Volume per atom and density across crystals of space group P6_3/mmc that contain copper

We calculated the volume per atom and density of 7 crystals of space group P6_3/mmc that contain copper with r2SCAN, using the unnamed plane-wave code, and collect the values below. Mean atomic masses are taken from the formulas and do not depend on the calculations.

| crystal | volume per atom (Å³) | density (g/cm³) | mean atomic mass (u) |
|---|---|---|---|
| Nb2Al3Cu | 15.087 | 6.1 | 55.05 |
| SrCuN | 15.090 | 6.1 | 55.06 |
| SrCuP | 20.694 | 4.9 | 60.71 |
| CuAgN | 12.841 | 8.0 | 61.81 |
| SrCuAs | 22.307 | 5.6 | 75.36 |
| SrCuSb | 26.105 | 5.8 | 90.98 |
| HfCu3 | 14.261 | 10.7 | 92.28 |

The density is highest for HfCu3 at 10.7 g/cm³ and lowest for SrCuP at 4.9 g/cm³. As the volume per atom grows, the density tends to fall, though not in every case. Compare SrCuSb and SrCuP: the volume per atom is 26.105 Å³ for SrCuSb and 20.694 Å³ for SrCuP, while the density is 5.8 g/cm³ and 4.9 g/cm³. Against the tendency, the density of SrCuSb is higher. Why is SrCuSb denser than SrCuP when its atoms occupy more volume? Its atoms are heavier on average, at 90.98 u versus 60.71 u, and that accounts for the difference. The mean density is 5.6 g/cm³ for the 4 crystals that contain strontium and 8.3 g/cm³ for the remaining ones.